Table of volume per atom and band gap for crystals that contain zinc

We calculated the volume per atom and band gap of 7 crystals that contain zinc. The method was r2SCAN+rVV10, and the program was the unnamed code. The results are in the table. The mean atomic mass in the table followed directly from each formula.

```
crystal             mean atomic mass (u)  volume per atom (Å³)  band gap (eV)
ZnO (P6_3/mmc)                        41                  11.2            1.4
ZnSe2 (Pa-3)                          74                  20.6            1.2
ZnF2 (CdCl2 type)                     34                  11.3            4.6
Mg2ZnO3 (Immm)                        27                   9.4            3.6
ZnSe (zinc blende)                    72                  22.4            1.9
ZnO (wurtzite)                        41                  11.7            1.2
ZnS (zinc blende)                     49                  19.3            2.7
```

We saw a tendency in the table. Where the mean atomic mass was higher, the volume per atom was mostly larger too. The tendency failed for ZnO (P6_3/mmc) and ZnF2. ZnO (P6_3/mmc) had a higher mean atomic mass (41 u against 34 u). But its volume per atom of 11.2 Å³ was smaller than the 11.3 Å³ of ZnF2. The volume per atom ranged from 9.4 Å³ for Mg2ZnO3 to 22.4 Å³ for ZnSe.